## Calculated minimum direct gap, volume per atom and density for crystals that contain hafnium

The table below lists the minimum direct gap, volume per atom and density of 9 crystals that contain hafnium, all calculated with revTPSS in VASP.

<table>
<tr><th>crystal</th><th>structure</th><th>minimum direct gap (eV)</th><th>volume per atom (Å³)</th><th>density (g/cm³)</th></tr>
<tr><td>HfO2</td><td>P4_2/nmc</td><td>4.8</td><td>10.98</td><td>10.6</td></tr>
<tr><td>ZrHfSi2O8</td><td>I-4</td><td>4.6</td><td>9.83</td><td>6.4</td></tr>
<tr><td>HfO2</td><td>P2_1/c</td><td>4.2</td><td>11.43</td><td>10.2</td></tr>
<tr><td>BaHfAl2O6</td><td>P4/mmm</td><td>2.6</td><td>10.44</td><td>7.4</td></tr>
<tr><td>HfSnPb2O6</td><td>P4/mmm</td><td>2.5</td><td>13.77</td><td>9.7</td></tr>
<tr><td>HfPtSi</td><td>half-Heusler</td><td>2.1</td><td>18.35</td><td>12.1</td></tr>
<tr><td>HfTiO4</td><td>R-3m</td><td>1.9</td><td>10.06</td><td>8.0</td></tr>
<tr><td>HfSiO4</td><td>Cmmm</td><td>1.9</td><td>10.21</td><td>7.3</td></tr>
<tr><td>HfSn3O6</td><td>P4/mmm</td><td>1.8</td><td>13.67</td><td>7.7</td></tr>
</table>

HfO2 (P4_2/nmc) has the largest minimum direct gap in the table at 4.8 eV, while HfSn3O6 has the smallest at 1.8 eV. There is no obvious connection between the minimum direct gap and the volume per atom across these crystals.

As with any calculation of this kind, it remains open whether all of these crystals can be made, and some of them exist only on paper.